# Table: formation energy and density of crystals of space group P-31m

The table lists formation energy and density for 20 crystals of space group P-31m, calculated with r2SCAN in VASP.

```
crystal      formation energy (eV/atom)  density (g/cm³)
Mg5ZnTe6                          -0.85              5.1
Ta2N                              -1.04             15.6
Nb6PC5                            -0.52              7.5
CaZn5Te6                          -0.45              6.2
LiAlPb2O6                         -1.57              8.0
SrBi2Se6                          -0.48              5.7
LaCrTeO6                          -2.12              5.5
SrGeTeS6                          -0.38              3.5
Nb6CN2                            -0.94              8.1
Zr10AlGaSn6                       -0.70              7.4
MgZnTe2                           -0.58              5.7
Zr10AlGaSb6                       -0.84              7.6
Zr10AlCd6Sn                       -0.14              7.3
HgAs2O6                           -1.18              7.1
CaW2O6                            -2.41              7.1
CaZnTe2                           -0.96              5.2
Zr10AlGaPb6                       -0.50              9.3
BaW2O6                            -2.43              7.1
GeSb2O6                           -1.42              5.8
Nb6C5N                            -0.73              7.9
```

The density spans 3.5 g/cm³ (SrGeTeS6) to 15.6 g/cm³ (Ta2N). Across these entries the density and the formation energy vary without a clear pattern between them. Averaged over the 3 crystals that contain nitrogen, the density is 10.5 g/cm³, against 6.5 g/cm³ for the remaining ones.